The table lists band gaps for 7 crystals of space group P3m1 that contain selenium, calculated with PBE in ABINIT. The calculations use structures relaxed with PBEsol. Unlike the other columns, the mean atomic mass comes from the formula alone.

```json
[
  {"crystal": "Cd2TeSe", "band gap (eV)": 0.26, "mean atomic mass (u)": 107.85},
  {"crystal": "CdHgTeSe", "band gap (eV)": 0.00, "mean atomic mass (u)": 129.89},
  {"crystal": "Hg2TeSe", "band gap (eV)": 0.00, "mean atomic mass (u)": 151.94},
  {"crystal": "Cd5HgSe6", "band gap (eV)": 0.23, "mean atomic mass (u)": 103.04},
  {"crystal": "HgCdSe2", "band gap (eV)": 0.00, "mean atomic mass (u)": 117.74},
  {"crystal": "Zn2TeSe", "band gap (eV)": 0.57, "mean atomic mass (u)": 84.33},
  {"crystal": "ZnCdSe2", "band gap (eV)": 0.75, "mean atomic mass (u)": 83.93}
]
```

Down the group, the band gap declines steadily: Zn2TeSe 0.57 eV, Cd2TeSe 0.26 eV, Hg2TeSe 0.00 eV. Where the band gap is larger, the mean atomic mass is mostly lower. Against this tendency, Cd2TeSe has a larger band gap than Cd5HgSe6 (0.26 eV against 0.23 eV) and still a higher mean atomic mass (107.85 u against 103.04 u). Of the crystals listed, 4 contain mercury. Their mean band gap is 0.06 eV, compared with 0.53 eV for the others.